Crystals that contain oxygen compared by band gaps

The rows hold 6 crystals that contain oxygen. Their band gaps are calculated values, obtained with r2SCAN in VASP 6.6.1. All crystal structures had been relaxed with PBEsol before these calculations. Mean atomic mass comes from the formula alone, not from the calculations. Not every crystal here is known to be makeable. Calculations of this kind cannot tell, and some exist only on paper.

```
crystal	band gap (eV)	mean atomic mass (u)
RuBiO3 (cubic perovskite)	0.00	71.6
VAgSeO (Pmm2)	0.00	63.4
LiTiWO5 (Amm2)	0.00	39.8
SiGe2SnO8 (C2/m)	2.58	35.0
ZrHfGe2O8 (P422)	4.27	45.2
SiO2 (Cmce)	6.07	20.0
```

Crystals with a higher mean atomic mass tend to have a smaller band gap. ZrHfGe2O8 and LiTiWO5 go against this. ZrHfGe2O8 has the higher mean atomic mass (45.2 u against 39.8 u) but the larger band gap (4.27 eV against 0.00 eV).